For 8 crystals that contain silicon we give the density, volume per atom and effective electron mass. All values were computed with LDA using SIESTA.

```
crystal     structure  density (g/cm³)  volume per atom (Å³)  electron mass (mₑ)
Si6GeSnO16       C2/m            5.071                  8.40                0.49
Mg2SiO4        spinel            3.630                  9.19                0.40
Li2SiO3        Cmc2_1            2.641                  9.43                0.57
SiGe2SnO8        Cmm2            6.050                  9.61                0.26
NaSiGeN3           Cm            4.084                 11.23                0.42
In2Si2O7         C2/m            5.112                 11.75                0.36
SiO2           P6_222            2.478                 13.42                0.97
TiSi2GeO8        P3m1            2.178                 19.36                3.59
```

The effective electron mass tends to fall as the density rises. The tendency does not hold for Si6GeSnO16 and Mg2SiO4. Although Si6GeSnO16 has the higher density of the two (5.071 g/cm³, 3.630 g/cm³), its effective electron mass of 0.49 mₑ is larger than the 0.40 mₑ of Mg2SiO4. The effective electron mass ranges from 0.26 mₑ for SiGe2SnO8 to 3.59 mₑ for TiSi2GeO8.